**Computed maximum shift of a host atom and outward shift of the neighbours for oxygen vacancies**

The table below lists the maximum shift of a host atom and outward shift of the neighbours of 7 oxygen vacancies, all calculated with SevenNet-0 in SevenNet.

| crystal | crystal structure | defect | max. shift of a host atom (Å) | mean outward shift of neighbours (Å) |
|---|---|---|---|---|
| MgNiO2 | R-3m | O vacancy, cell of 27 atoms | 0.2 | -0.02 |
| MgZn2O3 | P3m1 | O vacancy (site 1 of 6), cell of 35 atoms | 0.3 | -0.09 |
| ZrHf2MoO8 | Amm2 | O vacancy (site 3 of 6), cell of 23 atoms | 0.3 | -0.05 |
| TaAlPb2O6 | P4/mmm | O vacancy (next to 2 Ta), cell of 29 atoms | 0.2 | 0.08 |
| IrO2 | rutile | O vacancy, cell of 23 atoms | 0.2 | 0.10 |
| Hf2GeSnO8 | Cmmm | O vacancy (next to 1 Ge and 2 Hf), cell of 23 atoms | 0.7 | -0.14 |
| AlGa3O6 | Cm | O vacancy (site 5 of 6), cell of 29 atoms | 0.5 | 0.00 |

The maximum shift of a host atom and the outward shift of the neighbours tend to move in opposite directions: where the maximum shift of a host atom is larger, the outward shift of the neighbours is mostly smaller. The tendency does not hold for every pair. The O vacancy in AlGa3O6 has the larger maximum shift of a host atom (0.5 Å against 0.3 Å for the O vacancy in MgZn2O3), yet its outward shift of the neighbours of 0.00 Å is larger than that of the O vacancy in MgZn2O3, at -0.09 Å. The outward shift of the neighbours is largest for the O vacancy in IrO2, at 0.10 Å, and smallest for the O vacancy in Hf2GeSnO8, at -0.14 Å.